We used GPAW 26.7.0 with PBE+D3(BJ) to calculate the substitution energy and density of states near the Fermi level of 13 tantalum-doped crystals. The table shows the values.

| crystal | crystal structure | defect | substitution energy (eV) | DOS within 0.4 eV of the Fermi level (states/eV per atom) |
|---|---|---|---|---|
| NbMoS4 | P-6m2 | Ta-doped, +3% biaxial strain in the (0001) plane, cell of 24 atoms | 0.0 | 0.4 |
| ReSnSeS3 | P3m1 | Ta-doped, cell of 24 atoms | -2.3 | 0.5 |
| NbWSe2S2 | P-6m2 | Ta-doped, cell of 24 atoms | 0.2 | 0.4 |
| ZrMoTeS3 | P3m1 | Ta-doped, cell of 24 atoms | 1.0 | 0.5 |
| ZrSnTe2S2 | P3m1 | Ta-doped, cell of 24 atoms | 2.1 | 0.4 |
| HfVS4 | P-3m1 | Ta-doped, cell of 24 atoms | 1.3 | 0.4 |
| TiSe2 | CdI2 type | Ta-doped, −3.6% biaxial strain in the (0001) plane, cell of 27 atoms | 0.9 | 0.4 |
| NbWS4 | R3m | Ta-doped, cell of 24 atoms | 0.0 | 0.3 |
| TiPtSe4 | P-3m1 | Ta-doped, cell of 24 atoms | 1.1 | 0.3 |
| VWS4 | P-6m2 | Ta-doped, cell of 24 atoms | -0.5 | 0.4 |
| NbMoSe4 | P-6m2 | Ta-doped, cell of 24 atoms | -0.6 | 0.5 |
| ReW2MoS8 | Pmm2 | Ta-doped, cell of 24 atoms | -2.2 | 0.1 |
| HfTi4Se10 | P-3m1 | Ta-doped, cell of 45 atoms | 0.9 | 0.3 |

The density of states near the Fermi level shows no clear trend with the substitution energy. Of all entries, Ta-doped ZrSnTe2S2 has the highest substitution energy (2.1 eV). Ta-doped ReSnSeS3 has the lowest (-2.3 eV). Defect energies are given for neutral defects, with atoms exchanged with the pure elements.